# Calculated Grüneisen parameter, c-axis thermal expansion coefficient at 300 K and minimum optical phonon frequency of crystals of space group P4/mmm

The values in the table were not taken from experiment but calculated with PET-OMAD-S in UPET: they gave the Grüneisen parameter, c-axis thermal expansion coefficient at 300 K and minimum optical phonon frequency of 9 crystals of space group P4/mmm.

| crystal | Grüneisen parameter at 300 K | c-axis thermal expansion coefficient at 300 K (×10⁻⁶/K) | min. optical phonon at Γ (cm⁻¹) |
|---|---|---|---|
| ZrHfGe2 | 1.58 | 9.11 | 76 |
| VWSi4 | 1.64 | 7.32 | 173 |
| Hg2Ir | 1.66 | 9.39 | 67 |
| ZrTaCN | 1.67 | 4.55 | 167 |
| HfTa3C4 | 1.70 | 5.16 | 96 |
| HfTiCN | 1.93 | 6.88 | 220 |
| Cd3SnTe4 | 1.99 | 19.85 | 19 |
| Cd3SnS4 | 2.04 | 17.67 | 42 |
| NbRh | 2.85 | 1.56 | 152 |

Of all entries, HfTiCN had the highest minimum optical phonon frequency (220 cm⁻¹) and Cd3SnTe4 the lowest minimum optical phonon frequency (19 cm⁻¹). Crystals with a higher minimum optical phonon frequency mostly had a smaller c-axis thermal expansion coefficient at 300 K, though the tendency was not strict. This did not hold for HfTiCN and NbRh. Although the minimum optical phonon frequency was higher for HfTiCN (220 cm⁻¹) than for NbRh (152 cm⁻¹), the c-axis thermal expansion coefficient at 300 K of HfTiCN (6.88 ×10⁻⁶/K) was larger than that of NbRh (1.56 ×10⁻⁶/K). For the 3 entries that contain carbon, the mean minimum optical phonon frequency came to 161 cm⁻¹, whereas the other entries gave 88 cm⁻¹.